Listed are 12 crystals that contain magnesium and their Young's modulus and elastic constant C12. The calculations used MACE-MPA-0 and were carried out in MACE 0.3.16.

```
crystal         structure  Young's modulus (GPa)  C12 (GPa)
MgIn3          Cu3Au type                   25.2         31
CsMg4As2P          P4/mmm                   34.2         13
MgHg4S5               R3m                   40.6         43
Mg2CdSnS4          P4/mmm                   73.1         45
LuMgZn2           Heusler                   93.6         45
Mg6CdS7              R-3m                  106.1         44
Mg2Co2N            P4/mmm                  117.6         39
MgCo2O3              P3m1                  130.3        123
Mg2ZnGeO4          P4/mmm                  133.6        112
Mg4SiGeSn2O12          R3                  258.3        120
Mg2SiO4            spinel                  267.1         99
MgAs2O6          P4_2/mnm                  276.5        119
```

The elastic constant C12 ranges from 13 GPa for CsMg4As2P to 123 GPa for MgCo2O3. Where the elastic constant C12 is higher, the Young's modulus is mostly higher too. Compare Mg2CdSnS4 with Mg2Co2N. With 45 GPa against 39 GPa, Mg2CdSnS4 has the higher elastic constant C12. Its Young's modulus, however, is lower, at 73.1 GPa against 117.6 GPa. Likewise, MgCo2O3 has a higher elastic constant C12 than Mg2SiO4 (123 GPa against 99 GPa), while its Young's modulus is lower (130.3 GPa against 267.1 GPa). Taken as a group, the 5 crystals that contain oxygen have a mean elastic constant C12 of 115 GPa. The remaining crystals have a mean of 37 GPa.